Calculated maximum shift of a host atom and defect formation energy for point defects in crystals that contain chlorine

The table lists 7 point defects in crystals that contain chlorine. For each one it gives the maximum shift of a host atom and defect formation energy. All values were calculated with PET-OMat-S+D3(BJ) in UPET 0.3.1.

```
crystal       crystal structure                                               defect  max. shift of a host atom (Å)  defect formation energy (eV)
CsAuCl3                  I4/mmm                    Cl interstitial, cell of 31 atoms                            2.5                        -0.020
KNaCl2                   P4/mmm                     K interstitial, cell of 33 atoms                            1.0                         0.522
Ag4Br3Cl                  Pm-3m                    Br interstitial, cell of 33 atoms                            0.9                         0.566
ZrNCl                      R-3m                    Cl interstitial, cell of 25 atoms                            0.6                         2.431
Cu3BiSe2ClO8               Pmmn                  Cu-on-Se antisite, cell of 30 atoms                            0.3                         2.618
Mg3ICl5                    P31m                    Cu interstitial, cell of 28 atoms                            0.2                         3.340
K2BrCl                   P4/mmm  K vacancy (next to 2 Br and 4 Cl), cell of 31 atoms                            0.1                         3.577
```

The Cl interstitial in CsAuCl3 has the largest maximum shift of a host atom in the table, with 2.5 Å. The K vacancy in K2BrCl has the smallest maximum shift of a host atom, with 0.1 Å. If you sort the crystals by maximum shift of a host atom, you get exactly the reverse of the order by defect formation energy. There is no exception. The defects are neutral. Their energies are for atoms exchanged with the pure elements.